**Computed formation energy, band gap, density and volume per atom for crystals of space group R3m that contain sulfur**

The formation energy, band gap, density and volume per atom of 9 crystals of space group R3m that contain sulfur were calculated with PBEsol in VASP, and the results are collected in the following table. Band gaps calculated with PBEsol are usually smaller than measured ones.

| crystal | formation energy (eV/atom) | band gap (eV) | density (g/cm³) | volume per atom (Å³) |
|---|---|---|---|---|
| ScCuSO | -1.778 | 0.294 | 4.496 | 14.5 |
| BaHfS2 | -1.185 | 0.000 | 5.334 | 29.6 |
| AlW3MoS8 | -0.833 | 0.000 | 6.848 | 17.4 |
| SnPb4TeS4 | -0.488 | 0.146 | 7.491 | 26.7 |
| Zn3Hg2Se4S | -0.464 | 0.000 | 6.477 | 24.2 |
| ZnCd3Te3S | -0.419 | 0.602 | 5.648 | 30.0 |
| AgGaS2 | -0.374 | 0.590 | 5.406 | 18.6 |
| Ga4CdSb4S | -0.212 | 0.000 | 5.430 | 27.8 |
| Ge4SnTe4S | -0.161 | 0.420 | 6.134 | 25.8 |

The highest density in the table belongs to SnPb4TeS4 (7.491 g/cm³), the lowest density to ScCuSO (4.496 g/cm³). A comparison of the density and formation energy columns reveals no consistent trend. BaHfS2 and AgGaS2 have nearly the same density (5.334 g/cm³ and 5.406 g/cm³) but clearly different formation energies (-1.185 eV/atom and -0.374 eV/atom).